Crystals that contain zinc: formation energy, isotopically pure lattice thermal conductivity at 300 K and elastic constant C44

The formation energy, isotopically pure lattice thermal conductivity at 300 K and elastic constant C44 of 7 crystals that contain zinc were calculated with PET-MAD-S 1.6 in UPET, and the results are collected in the following table.

```
crystal       structure  formation energy (eV/atom)  lattice thermal conductivity at 300 K, single isotopes (W/(m K))  C44 (GPa)
Zn4Te2SeS          P3m1                       −0.71                                                               9.7       24.6
MgZn3Se4          I-42m                       −1.01                                                              15.4       36.0
MgZnSe2            P3m1                       −1.15                                                              16.0       17.6
ZnSe           wurtzite                       −0.87                                                              20.3       23.9
ZnTe           wurtzite                       −0.59                                                              25.8       20.0
Zn3Be2SeS4        I-4m2                       −1.04                                                              27.2       58.1
ZnTe        zinc blende                       −0.60                                                              30.2       32.2
```

Elastic constant C44 and isotopically pure lattice thermal conductivity at 300 K do not appear to be related in any clear way here. No crystal in the table exceeds the elastic constant C44 of Zn3Be2SeS4 (58.1 GPa), and none falls below that of MgZnSe2 (17.6 GPa).